### Mean nearest-neighbour distance, density of states near the Fermi level and density of crystals that contain carbon, calculated values

For 10 crystals that contain carbon, the mean nearest-neighbour distance, density of states near the Fermi level and density given below were calculated at the revPBE level using VASP. The mean atomic mass requires no calculation beyond the formula and is given for reference.

```
crystal,mean nearest-neighbour distance (Å),DOS within 0.2 eV of the Fermi level (states/eV per atom),mean atomic mass (u),density (g/cm³)
Zr2TlC (P6_3/mmc),2.55,0.310,100,8.708
V2SiC (R-3m),2.18,1.034,35,5.014
W2SiC (R-3m),2.28,0.661,102,13.006
Zr2AlC (P6_3/mmc),2.50,0.330,55,5.206
Ta2Nb2TeC2S (Pmm2),2.40,0.395,91,10.022
VC (rock salt),2.09,0.587,31,5.731
WMoC (P3m1),2.13,0.502,97,12.669
Zr2InC (P6_3/mmc),2.54,0.286,77,6.829
ZrC (rock salt),2.36,0.153,52,6.491
HfMoC (P3m1),2.19,0.643,95,11.047
```

In general, the mean nearest-neighbour distance is smaller where the density of states near the Fermi level is higher, although the trend is not strict. The tendency does not hold for W2SiC and WMoC. Although W2SiC has a higher density of states near the Fermi level (0.661 states/eV per atom, against 0.502 states/eV per atom for WMoC), its mean nearest-neighbour distance of 2.28 Å is larger than the 2.13 Å of WMoC. The density of states near the Fermi level ranges from 0.153 states/eV per atom for ZrC to 1.034 states/eV per atom for V2SiC.

Densities from revPBE are usually slightly too low, because the calculated volumes are somewhat larger than those measured.